Using GPAW at the WC level, we computed the band gaps of 10 crystals that contain indium. The table collects these results. Each crystal structure was first relaxed with HSE06, and the calculations started from these geometries. Unlike the other values, the mean atomic mass needs no calculation beyond the formula.

| crystal | structure | band gap (eV) | mean atomic mass (u) |
|---|---|---|---|
| In2Ge2O7 | C2/m | 2.069 | 44.26 |
| In2O3 | R-3c | 1.145 | 55.53 |
| ZnIn2SnP4 | Amm2 | 0.000 | 67.20 |
| InAlN2 | P3m1 | 0.999 | 42.45 |
| VInO4 | I4_1/a | 1.632 | 38.29 |
| AlInP2 | P3m1 | 1.411 | 50.94 |
| GaInP2 | P3m1 | 0.464 | 61.62 |
| InAlSb2 | P3m1 | 0.353 | 96.33 |
| ZnIn2SnP4 | I-42m | 0.573 | 67.20 |
| InAgS2 | I-42d | 0.310 | 71.70 |

The band gap ranges from 0.000 eV for ZnIn2SnP4 (Amm2) to 2.069 eV for In2Ge2O7. In most cases, the crystal with the larger band gap has the lower mean atomic mass.

The tendency does not hold for AlInP2 and InAlN2. The band gap of AlInP2 is larger, 1.411 eV against 0.999 eV, but its mean atomic mass, 50.94 u, is higher than that of InAlN2, 42.45 u. One more exception: the band gap is larger for InAlSb2 (0.353 eV) than for ZnIn2SnP4 (Amm2) (0.000 eV), but the mean atomic mass of InAlSb2, 96.33 u, is higher than the 67.20 u found for ZnIn2SnP4 (Amm2).